Each row holds one of 9 crystals that contain cadmium, together with its density and Young's modulus. The values come from SevenNet-l3i5 calculations run in SevenNet 0.13.0.

```
crystal     structure  density (g/cm³)  Young's modulus (GPa)
MgCd3Sn2O8         Pm              6.8                    121
Cd2BiSbO6          R3              7.6                     97
MgZn2Cd3O6         Cm              5.6                     74
YCd4SbO4       P4/mmm              6.4                     58
CdGe2Te3        P-3m1              6.4                     50
Zn2Cd2SeS3         Cm              4.6                     48
CdSnAs2         P-4m2              5.3                     44
Cd5Se4S           R3m              5.2                     39
Cd2HgSe2S       I-4m2              5.9                     39
```

Across the table, a higher Young's modulus is mostly found in crystals whose density is higher. Not every pair follows this. Cd2HgSe2S has a higher density than Zn2Cd2SeS3, 5.9 g/cm³ against 4.6 g/cm³, yet its Young's modulus is lower: 39 GPa against 48 GPa. The 4 crystals that contain oxygen have a mean Young's modulus of 88 GPa. For the others, the mean is 44 GPa.